Ran 14 crystals of three elements in VASP with PBE. The table lists the resulting effective electron mass, density and band gap.

```
crystal   structure  electron mass (mₑ)  density (g/cm³)  band gap (eV)
MgSiO3          R-3               0.387              3.7            5.8
LuScO3           R3               4.323              6.9            4.3
LaAlO3         R-3c               0.969              6.4            4.0
NaInF4         R-3m               0.557              4.4            4.0
NbInO4       Cmc2_1               0.692              5.6            2.4
AlAuS2     P6_3/mmc               0.304              6.0            1.7
Bi2TeS2      I4_1md               1.045              5.6            1.4
HgSO4        Pmn2_1               0.358              6.0            1.3
Y2GeS4        I-4m2               0.415              3.8            1.2
Ag3PS4        I-42m               0.197              4.5            0.9
Zn3TeSe2       Imm2               0.082              5.2            0.9
Y5GaN6         P3m1               0.330              5.0            0.9
SrZn2N2       P-3m1               0.072              5.9            0.4
Ga8As7P          Pm               0.020              4.9            0.3
```

Largest value of effective electron mass is for LuScO3 (4.323 mₑ). Smallest is for Ga8As7P (0.020 mₑ). Crystals with a larger effective electron mass mostly have a larger band gap too. Not without exceptions. Bi2TeS2 and MgSiO3 go against this. Effective electron mass: 1.045 mₑ for Bi2TeS2, 0.387 mₑ for MgSiO3. Band gap: 1.4 eV for Bi2TeS2, 5.8 eV for MgSiO3. So Bi2TeS2 has the larger effective electron mass but the smaller band gap. Y2GeS4 and AlAuS2 are another exception. Y2GeS4 has the larger effective electron mass (0.415 mₑ against 0.304 mₑ), but its band gap is smaller (1.2 eV against 1.7 eV). 5 crystals contain oxygen. Their mean effective electron mass is 1.346 mₑ. The others average 0.336 mₑ.

With PBE, volumes are usually a little too large. Densities are a little too low as a result.